The table lists the Fermi velocity and density of states near the Fermi level of 6 crystals that contain aluminium, calculated with LDA in Quantum ESPRESSO. Unlike the other columns, the mean atomic mass needs no calculation beyond the formula.

```
crystal	mean Fermi velocity (×10⁵ m/s)	DOS within 0.2 eV of the Fermi level (states/eV per atom)	mean atomic mass (u)
Al2Ir (P4/mmm)	8.6	0.3	82.06
Al2SbP (Cm)	9.0	0.4	51.67
ZrAl2 (P6/mmm)	6.5	0.4	48.40
MnAl2Ni (P4/mmm)	4.2	0.5	41.90
AlCuWMo (F-43m)	5.2	0.6	92.58
TaAlNi2 (Heusler)	3.6	0.6	81.33
```

Where the Fermi velocity is higher, the density of states near the Fermi level is mostly lower. Compare Al2SbP with Al2Ir: Fermi velocity 9.0 ×10⁵ m/s against 8.6 ×10⁵ m/s, density of states near the Fermi level 0.4 states/eV per atom against 0.3 states/eV per atom. The Fermi velocity of Al2SbP is higher, yet its density of states near the Fermi level is higher.